Below are 6 crystals of space group Pmn2_1 that contain phosphorus. For each one the shear modulus and lattice parameter c were calculated with SevenNet-l3i5, using SevenNet.

```
crystal	shear modulus (GPa)	c (Å)
Ni2PI	18.26	6.2206
MnFeCo2P2	59.68	6.5656
MnCo2MoP2	58.12	6.6785
Co2AsP	56.95	5.6275
MnCo2WP2	65.71	6.7151
Co2ReWP2	61.45	6.6629
```

As a rule, the lattice parameter c is larger in the crystals whose shear modulus is higher. The rule is not strict. MnFeCo2P2 has a higher shear modulus than MnCo2MoP2 (59.68 GPa against 58.12 GPa). Yet its lattice parameter c is smaller: 6.5656 Å against 6.6785 Å. Of all the crystals, MnCo2WP2 has the highest shear modulus. It is 65.71 GPa. At the other end stands Ni2PI, with 18.26 GPa. On average, the shear modulus is 61.17 GPa for the crystals that contain manganese, of which there are 3. It is 45.55 GPa for the rest.